This table holds calculated density of states near the Fermi level and work function for 6 films with (111) faces. The calculations used PBEsol+SOC as implemented in VASP. Structures: relaxed with PBEsol before these calculations.

| crystal | crystal structure | film | DOS within 0.2 eV of the Fermi level (states/eV per atom) | work function (eV) |
|---|---|---|---|---|
| Al2Pt(111) | antifluorite | 13.6 Å | 0.44 | 4.259 |
| Mo3Se2O4(111) | – | 8 Å, Se at the surface | 0.55 | 4.910 |
| Mo3S2O4(111) | – | 8 Å, S at the surface | 0.67 | 5.499 |
| Co(111) | fcc | 8.0 Å | 0.82 | 5.133 |
| Ti2Co3Pt15(111) | – | 11 Å, Ti at the surface | 1.38 | 5.377 |
| CoPt3(111) | – | 11 Å, Co at the surface | 1.43 | 5.490 |

Range of the density of states near the Fermi level: from 0.44 states/eV per atom for Al2Pt(111) to 1.43 states/eV per atom for CoPt3(111). A larger work function mostly goes with a higher density of states near the Fermi level in this table. Compare Mo3S2O4(111) and Ti2Co3Pt15(111): work function 5.499 eV against 5.377 eV, density of states near the Fermi level 0.67 states/eV per atom against 1.38 states/eV per atom. Despite the larger work function, Mo3S2O4(111) has the lower density of states near the Fermi level.